For this exercise I calculated the band gaps of 9 crystals that contain oxygen with BLYP, running Quantum ESPRESSO 7.5, and collected the results in the table below. The crystal structures come from an earlier relaxation with PBE. The mean atomic mass in the table is not a result of the calculations. It follows from the formula alone.

```
crystal    structure  mean atomic mass (u)  band gap (eV)
HfTiPb2O6       Pmm2                 73.68           2.46
Ta3NbO10          Pm                 56.84           2.17
Na2TaNbO6     P4/mmm                 41.58           1.71
Rb2TaNbO6     P4/mmm                 54.08           1.54
WO3           P4/nmm                 57.96           0.65
MgFeO3           R-3                 25.63           0.00
V2CO           P-6m2                 32.47           0.00
W2CO           P-6m2                 98.92           0.00
TiAlBi2O6     P4/mmm                 58.88           0.00
```

Among these crystals, knowing the mean atomic mass tells me little about the band gap. The 3 crystals that contain niobium have a mean band gap of 1.81 eV. For the others the mean is 0.52 eV.